We calculated the density, volume per atom and formation energy of 8 crystals that contain bismuth with r2SCAN+D3(BJ), using the unnamed code, and collected the results in the table below.

\begin{tabular}{lrrr}
\hline
crystal & density (g/cm³) & volume per atom (Å³) & formation energy (eV/atom) \\
\hline
MgBi2O6 (C2/m) & 7.380 & 13.5 & -1.2361 \\
InBiS3 (R3m) & 5.772 & 24.2 & -0.6523 \\
NbSi2Bi (P6\_3mc) & 5.642 & 26.3 & 0.6966 \\
InBiSe3 (R3m) & 6.853 & 27.2 & -0.5550 \\
MgHgBi (half-Heusler) & 8.641 & 27.8 & 0.0304 \\
Zn6Bi3BrCl2 (P31m) & 5.626 & 28.8 & -0.1951 \\
ScBiTe2S (R3m) & 6.170 & 29.1 & -1.0124 \\
InBiTe3 (R3m) & 7.072 & 33.2 & -0.3202 \\
\hline
\end{tabular}

The density and the formation energy show no clear relation in this table. Along InBiS3 −0.6523 eV/atom, InBiSe3 −0.5550 eV/atom, InBiTe3 −0.3202 eV/atom, where only one element changes down its group, the formation energy climbs step by step. The formation energy is highest for NbSi2Bi (0.6966 eV/atom) and lowest for MgBi2O6 (−1.2361 eV/atom). The density of NbSi2Bi (5.642 g/cm³) is close to that of Zn6Bi3BrCl2 (5.626 g/cm³). Their formation energy, however, differs clearly, at 0.6966 eV/atom against −0.1951 eV/atom.